The table below lists the phonon-limited resistivity at 300 K, formation energy and electron mean free path at 300 K of 7 crystals of space group I-4m2, calculated with PBEsol in the unnamed code.

| crystal | resistivity from phonons at 300 K (μΩ cm) | formation energy (eV/atom) | electron mean free path at 300 K (nm) |
|---|---|---|---|
| TiMoC | 42.28 | -0.4515 | 3.87 |
| Nb4CN2 | 37.42 | -0.9747 | 3.18 |
| BaMgIn3 | 31.48 | -0.4042 | 8.61 |
| HfNiRuSi2 | 20.00 | -0.7746 | 6.71 |
| CuAg2Sn | 9.44 | 0.0376 | 13.72 |
| InAgAu2 | 7.98 | -0.1449 | 13.31 |
| InCuAg2 | 5.44 | 0.0073 | 16.11 |

There is a tendency for the formation energy to be higher where the electron mean free path at 300 K is longer. This does not hold for HfNiRuSi2 and TiMoC. The electron mean free path at 300 K of HfNiRuSi2 is longer (6.71 nm against 3.87 nm), while its formation energy is lower (-0.7746 eV/atom against -0.4515 eV/atom).